## Transverse speed of sound, lattice parameter a and elastic constant C44 of selected crystals with the Heusler structure

The table lists the transverse speed of sound, lattice parameter a and elastic constant C44 of 10 crystals with the Heusler structure, calculated with PET-OMAD-S in UPET.

| crystal | transverse speed of sound (km/s) | a (Å) | C44 (GPa) |
|---|---|---|---|
| VGaFe2 | 3.71 | 5.6448 | 132 |
| ScNi2Sn | 2.62 | 6.1734 | 77 |
| RuWMo2 | 2.47 | 6.2206 | 110 |
| HfAlNi2 | 2.20 | 6.0247 | 52 |
| MgScAg2 | 2.15 | 6.6530 | 47 |
| KLi2Sb | 2.15 | 7.1095 | 11 |
| HfInCu2 | 2.09 | 6.3175 | 70 |
| TiTaMo2 | 1.77 | 6.3276 | 25 |
| YPd2Pb | 1.54 | 6.7800 | 39 |
| ScAlAu2 | 1.52 | 6.5039 | 35 |

Of all the entries, VGaFe2 has the highest elastic constant C44, at 132 GPa. The lowest is that of KLi2Sb, at 11 GPa. The lattice parameter a tends to fall as the elastic constant C44 rises. Compare RuWMo2 with HfAlNi2: the elastic constant C44 is 110 GPa and 52 GPa respectively, so RuWMo2 has the higher elastic constant C44, yet its lattice parameter a is larger (6.2206 Å against 6.0247 Å).